### Computed band gap, surface energy and electron affinity for films with (11-20) faces

Here are the band gap, surface energy and electron affinity I calculated for 7 films with (11-20) faces, using PBEsol as implemented in Quantum ESPRESSO 7.5.

```
crystal            crystal structure   film  band gap (eV)  surface energy (J/m²)  electron affinity (eV)
MgTe(11-20)                 wurtzite  4.6 Å            3.0                    0.3                     3.1
In3As2P(11-20)                  P3m1  6.4 Å            0.4                    0.6                     4.6
AlIn4As5(11-20)                  R3m  6.4 Å            0.4                    0.6                     4.7
TiO2(11-20)                   P6_222  6.7 Å            2.8                    0.5                     4.1
Mg3Te2S(11-20)                  P3m1  8.7 Å            2.4                    0.3                     3.4
Mg3Hg2SeS4(11-20)                R3m  6.2 Å            1.7                    0.4                     4.0
MgTiO3(11-20)                    R-3  5.1 Å            3.2                    1.3                     3.6
```

Of all the crystals in the table, AlIn4As5(11-20) has the largest electron affinity, at 4.7 eV, while MgTe(11-20) has the smallest, at 3.1 eV. The band gap tends to move opposite to the electron affinity, in the sense that crystals whose electron affinity is larger mostly have a smaller band gap. Not every pair fits, though. TiO2(11-20) has an electron affinity of 4.1 eV and Mg3Te2S(11-20) one of 3.4 eV, so TiO2(11-20) is the one with the larger electron affinity, and still its band gap of 2.8 eV is larger than the 2.4 eV of Mg3Te2S(11-20). If you separate out the 4 crystals that contain magnesium, their mean electron affinity is 3.5 eV, against 4.5 eV for the remaining ones.